**Results for crystals of four elements: heat capacity at 300 K, formation energy and Grüneisen parameter**

Listed here are heat capacity at 300 K, formation energy and Grüneisen parameter for 14 crystals of four elements. The values were obtained from calculations with PBEsol in VASP. Calculations of this kind do not establish that every one of these crystals can be made. Some of them exist only on paper.

```json
[
  {"crystal": "Be2GeSnP4 (I-4)", "isobaric heat capacity at 300 K (J/(K·mol of atoms))": 20.12, "formation energy (eV/atom)": -0.243, "Grüneisen parameter at 300 K": 0.618},
  {"crystal": "K2HgSnTe4 (I-42m)", "isobaric heat capacity at 300 K (J/(K·mol of atoms))": 25.30, "formation energy (eV/atom)": -0.548, "Grüneisen parameter at 300 K": 1.325},
  {"crystal": "Zr2HfCN2 (I4/mmm)", "isobaric heat capacity at 300 K (J/(K·mol of atoms))": 19.66, "formation energy (eV/atom)": -1.685, "Grüneisen parameter at 300 K": 1.681},
  {"crystal": "Nb4FeRu3Sb4 (P-43m)", "isobaric heat capacity at 300 K (J/(K·mol of atoms))": 23.38, "formation energy (eV/atom)": -0.405, "Grüneisen parameter at 300 K": 1.626},
  {"crystal": "YNi2B2C (I4/mmm)", "isobaric heat capacity at 300 K (J/(K·mol of atoms))": 19.19, "formation energy (eV/atom)": -0.559, "Grüneisen parameter at 300 K": 1.400},
  {"crystal": "Lu2VAsO8 (I-4m2)", "isobaric heat capacity at 300 K (J/(K·mol of atoms))": 18.69, "formation energy (eV/atom)": -2.743, "Grüneisen parameter at 300 K": 0.688},
  {"crystal": "SrCaBrN (P2/m)", "isobaric heat capacity at 300 K (J/(K·mol of atoms))": 23.58, "formation energy (eV/atom)": -1.473, "Grüneisen parameter at 300 K": 1.612},
  {"crystal": "In2CuAgTe4 (I-4)", "isobaric heat capacity at 300 K (J/(K·mol of atoms))": 24.36, "formation energy (eV/atom)": -0.221, "Grüneisen parameter at 300 K": 0.750},
  {"crystal": "LaYV2O8 (I-4m2)", "isobaric heat capacity at 300 K (J/(K·mol of atoms))": 18.86, "formation energy (eV/atom)": -3.110, "Grüneisen parameter at 300 K": 0.596},
  {"crystal": "Ca2WMoO8 (I-4)", "isobaric heat capacity at 300 K (J/(K·mol of atoms))": 19.15, "formation energy (eV/atom)": -2.664, "Grüneisen parameter at 300 K": 1.163},
  {"crystal": "ZnCdHgTe3 (P3m1)", "isobaric heat capacity at 300 K (J/(K·mol of atoms))": 24.40, "formation energy (eV/atom)": -0.288, "Grüneisen parameter at 300 K": 0.603},
  {"crystal": "Y2ScInN4 (P4mm)", "isobaric heat capacity at 300 K (J/(K·mol of atoms))": 20.93, "formation energy (eV/atom)": -1.381, "Grüneisen parameter at 300 K": 1.979},
  {"crystal": "Zn2HgTeS2 (P3m1)", "isobaric heat capacity at 300 K (J/(K·mol of atoms))": 23.56, "formation energy (eV/atom)": -0.412, "Grüneisen parameter at 300 K": 0.685},
  {"crystal": "Tl2Bi2TeSe3 (Cm)", "isobaric heat capacity at 300 K (J/(K·mol of atoms))": 25.34, "formation energy (eV/atom)": -0.379, "Grüneisen parameter at 300 K": 1.722}
]
```

Tl2Bi2TeSe3 shows the highest heat capacity at 300 K of the table and Lu2VAsO8 the lowest. In general, the formation energy is higher where the heat capacity at 300 K is higher. One exception is given by K2HgSnTe4 and Be2GeSnP4, with values of heat capacity at 300 K of 25.30 J/(K·mol of atoms) and 20.12 J/(K·mol of atoms) and values of formation energy of -0.548 eV/atom and -0.243 eV/atom. Here the crystal with the higher heat capacity at 300 K, K2HgSnTe4, has the lower formation energy. The mean heat capacity at 300 K is 24.59 J/(K·mol of atoms) for the 5 crystals that contain tellurium and 20.40 J/(K·mol of atoms) for all others. Although the heat capacity at 300 K is almost equal for YNi2B2C (19.19 J/(K·mol of atoms)) and Ca2WMoO8 (19.15 J/(K·mol of atoms)), the formation energy differs clearly, at -0.559 eV/atom against -2.664 eV/atom.